### Crystals that contain oxygen: minimum optical phonon frequency, bulk modulus and net spin moment per atom

The following table collects the calculated minimum optical phonon frequency, bulk modulus and net spin moment per atom of 8 crystals that contain oxygen. The calculations were carried out in the unnamed plane-wave code at the PBEsol level.

| crystal | structure | min. optical phonon at Γ (cm⁻¹) | bulk modulus (GPa) | net moment per atom (μB) |
|---|---|---|---|---|
| NbVO4 | Pmn2_1 | 38 | 92.66 | 0.3 |
| VSnO4 | Pmn2_1 | 47 | 67.86 | 0.2 |
| LaCrSbO | P4/nmm | 72 | 78.05 | 0.6 |
| LaMnPO | P4/nmm | 78 | 106.21 | 0.3 |
| ScFeBi2O6 | R3 | 83 | 110.26 | 0.5 |
| Ca2Ti2MnO8 | C2/m | 100 | 137.32 | 0.2 |
| MnCoC2O6 | R-3 | 154 | 115.47 | 0.2 |
| VSiO4 | I4_1md | 195 | 274.15 | 0.2 |

Crystals with a higher bulk modulus tend to have a higher minimum optical phonon frequency as well. Of NbVO4 and VSnO4, it is NbVO4 that has the higher bulk modulus (92.66 GPa, against 67.86 GPa for VSnO4). Its minimum optical phonon frequency, however, is lower: 38 cm⁻¹ against 47 cm⁻¹. The highest minimum optical phonon frequency in the table belongs to VSiO4, with 195 cm⁻¹, and the lowest to NbVO4, with 38 cm⁻¹.